# Data for crystals of the CsCl type: volume per atom and density

The 9 crystals of the CsCl type below are listed with their volume per atom and density, computed by PBE in the unnamed code. The column of mean atomic mass is obtained directly from the composition.

```
crystal  volume per atom (Å³)  density (g/cm³)  mean atomic mass (u)
IrO                     11.10            15.57                104.11
TaF                     14.05            11.82                 99.97
PbO                     16.62            11.15                111.60
PbSe                    27.07             8.78                143.09
PbTe                    32.05             8.67                167.40
PbS                     24.38             8.15                119.63
BaBi                    40.54             7.09                173.16
GeSn                    23.47             6.77                 95.67
CsIn                    49.24             4.18                123.86
```

No crystal in the table exceeds IrO in density (15.57 g/cm³), and none falls below CsIn (4.18 g/cm³). A larger volume per atom mostly goes with a lower density in these crystals. Counter to this, PbTe combines a larger volume per atom than GeSn (32.05 Å³ against 23.47 Å³) with a higher density (8.67 g/cm³ against 6.77 g/cm³). The higher density of PbTe compared with GeSn, in spite of a larger volume per atom, is due to heavier atoms. The mean atomic mass is 167.40 u in PbTe and 95.67 u in GeSn. Down the group, the density does not change monotonically: PbO 11.15 g/cm³, PbS 8.15 g/cm³, PbSe 8.78 g/cm³, PbTe 8.67 g/cm³.